Crystals of space group I-4m2: elastic constant C44, elastic constant C12 and longitudinal speed of sound

For each of 13 crystals of space group I-4m2, the table gives the elastic constant C44, elastic constant C12 and longitudinal speed of sound as calculated with MACE-MPA-0 in MACE.

| crystal | C44 (GPa) | C12 (GPa) | longitudinal speed of sound (km/s) |
|---|---|---|---|
| ZrHfSiSnO8 | 38.9 | 92.54 | 6.7 |
| In3SbN2 | 6.7 | 55.09 | 3.5 |
| TaNbB2O8 | 140.1 | 25.44 | 8.1 |
| TaAl2Ir | 59.3 | 185.78 | 5.0 |
| Mg3Te2S | 19.1 | 23.69 | 4.4 |
| FeCoPt2 | 123.3 | 206.59 | 4.7 |
| Hf2SiSnO8 | 28.4 | 108.66 | 6.1 |
| Sr2CrMoO8 | 18.3 | 17.16 | 4.6 |
| MnCdTeSe | 16.7 | 23.47 | 3.3 |
| TaNbGa2O8 | 54.0 | 99.48 | 6.9 |
| TaNbAl2O8 | 35.1 | 115.35 | 7.4 |
| LuNbSiGeO8 | 80.2 | 75.58 | 7.2 |
| TaInSi2O8 | 64.2 | 93.96 | 7.3 |

Crystals with a higher longitudinal speed of sound tend to have a higher elastic constant C44 as well. TaNbAl2O8 is an exception: its longitudinal speed of sound is higher than that of FeCoPt2 (7.4 km/s against 4.7 km/s), yet its elastic constant C44 is lower (35.1 GPa against 123.3 GPa).